Table: Debye temperature, longitudinal speed of sound, density and Young's modulus of crystals of space group Cmmm that contain germanium

This table holds the calculated Debye temperature, longitudinal speed of sound, density and Young's modulus of 10 crystals of space group Cmmm that contain germanium. The calculations were done in GPAW 26.7.0 at the PBEsol level.

| crystal | elastic Debye temperature (K) | longitudinal speed of sound (km/s) | density (g/cm³) | Young's modulus (GPa) |
|---|---|---|---|---|
| TiGeO4 | 752 | 8.800 | 5.12 | 312.0 |
| SiGeO4 | 905 | 9.687 | 5.24 | 414.3 |
| ZrGeO4 | 654 | 8.064 | 5.68 | 282.6 |
| SiGeSn2O8 | 661 | 7.872 | 6.23 | 301.0 |
| GeSnO4 | 607 | 7.402 | 6.56 | 275.4 |
| HfGeO4 | 570 | 6.998 | 7.89 | 297.2 |
| Hf2GeSnO8 | 531 | 6.705 | 8.01 | 272.8 |
| NbWSi2Ge2 | 556 | 6.642 | 9.04 | 366.6 |
| WMoSi2Ge2 | 581 | 6.811 | 9.42 | 405.7 |
| TaWSi2Ge2 | 518 | 6.186 | 10.70 | 377.4 |

On the whole, a higher longitudinal speed of sound tends to come with a lower density. SiGeO4 and TiGeO4 go against this tendency. With a longitudinal speed of sound of 9.687 km/s, SiGeO4 is above TiGeO4 (8.800 km/s), while the density of SiGeO4, 5.24 g/cm³, is higher than that of TiGeO4, 5.12 g/cm³. The density is highest for TaWSi2Ge2 (10.70 g/cm³) and lowest for TiGeO4 (5.12 g/cm³).

Bear in mind that some of these crystals exist only on paper, and calculations like these don't show which ones can be made.